Work function and density of states near the Fermi level of films that contain tungsten

The data set covers 10 films that contain tungsten. For each of them it gives the work function and density of states near the Fermi level, calculated with optB88-vdW using CP2K 2026.2. Before these calculations, the crystal structures had been relaxed with r2SCAN.

```
crystal,crystal structure,film,work function (eV),DOS within 0.2 eV of the Fermi level (states/eV per atom)
WMo2(110),I4/mmm,6.7 Å,5.075,1.013
AgW3(010),Immm,6.6 Å,5.176,0.997
W5Mo(010),Cmmm,8.9 Å,5.052,0.743
WP2(010),C2/m,6.3 Å,5.116,0.580
NbWSi2Ge2(100),C2/m,12.2 Å,4.402,0.552
VWSi4(010),Cmmm,15.6 Å,4.457,0.518
WSiGe(100),I4mm,4.9 Å,4.827,0.478
TaWN2(100),Imm2,7.2 Å,4.823,0.455
WMoSi4(110),P4/mmm,9.0 Å,4.561,0.454
ZrWSi2(010),Pmc2_1,5.0 Å,4.087,0.318
```

Of all entries, WMo2(110) has the highest density of states near the Fermi level (1.013 states/eV per atom) and ZrWSi2(010) the lowest (0.318 states/eV per atom). Crystals with a larger work function mostly have a higher density of states near the Fermi level as well, though the rule does not hold for every pair. For TaWN2(100) and NbWSi2Ge2(100) the tendency is reversed: work function 4.823 eV against 4.402 eV, density of states near the Fermi level 0.455 states/eV per atom against 0.552 states/eV per atom, so TaWN2(100) has the larger work function but the lower density of states near the Fermi level.